## Calculated band gap and bulk modulus of crystals that contain tin

Below are band gap and bulk modulus of 8 crystals that contain tin. All values were calculated with HISS in the unnamed code.

| crystal | structure | band gap (eV) | bulk modulus (GPa) |
|---|---|---|---|
| VSnO4 | Cmmm | 4.0 | 266.34 |
| Zn2SiSnO6 | R3 | 5.5 | 253.37 |
| SiGeSn2O8 | I-4m2 | 5.2 | 246.06 |
| HfVSn2O8 | Immm | 4.1 | 245.93 |
| HfSnO4 | Cmmm | 5.3 | 236.25 |
| V6GeSn | Pm-3 | 0.0 | 206.93 |
| V6SnSb | Pm-3 | 0.0 | 204.56 |
| NiCuPd4Sn2 | Pmmm | 0.0 | 157.90 |

The 5 crystals that contain oxygen have a mean band gap of 4.8 eV, the others one of 0.0 eV. A higher bulk modulus is mostly found in crystals whose band gap is larger. The trend fails for HfSnO4 against VSnO4. Band gap: 5.3 eV and 4.0 eV. Bulk modulus: 236.25 GPa and 266.34 GPa. So HfSnO4 has the larger band gap, yet its bulk modulus is lower.